# Crystals with the half-Heusler structure: mean nearest-neighbour distances

This file holds mean nearest-neighbour distances for 12 crystals with the half-Heusler structure. The values come from TM calculations run in VASP. The mean atomic mass is not a calculated result. It follows from the formula.

\begin{tabular}{lrr}
\hline
crystal & mean atomic mass (u) & mean nearest-neighbour distance (Å) \\
\hline
LiTlC & 74.4 & 2.3910 \\
PtSiGe & 98.6 & 2.5245 \\
LiAlC & 15.3 & 2.1096 \\
PdPtSi & 109.9 & 2.4538 \\
MgCuSb & 69.9 & 2.6554 \\
MgAgSb & 84.6 & 2.7972 \\
LiInC & 44.6 & 2.3174 \\
MgAuSb & 114.3 & 2.7855 \\
MgScGa & 46.3 & 2.7701 \\
CaHF & 20.0 & 2.3490 \\
CoPtSi & 94.0 & 2.3592 \\
LiGaC & 29.6 & 2.1350 \\
\hline
\end{tabular}

Sorting by mean atomic mass roughly sorts by mean nearest-neighbour distance too. Crystals with a higher mean atomic mass mostly have a larger mean nearest-neighbour distance. Compare CoPtSi and MgScGa. CoPtSi has the higher mean atomic mass, 94.0 u against 46.3 u. But its mean nearest-neighbour distance is smaller, 2.3592 Å against 2.7701 Å. This also happens for PdPtSi and MgAgSb. PdPtSi has a higher mean atomic mass than MgAgSb (109.9 u vs. 84.6 u). Its mean nearest-neighbour distance is still smaller than that of MgAgSb (2.4538 Å vs. 2.7972 Å). The mean nearest-neighbour distance is largest for MgAgSb and smallest for LiAlC. The values are 2.7972 Å and 2.1096 Å.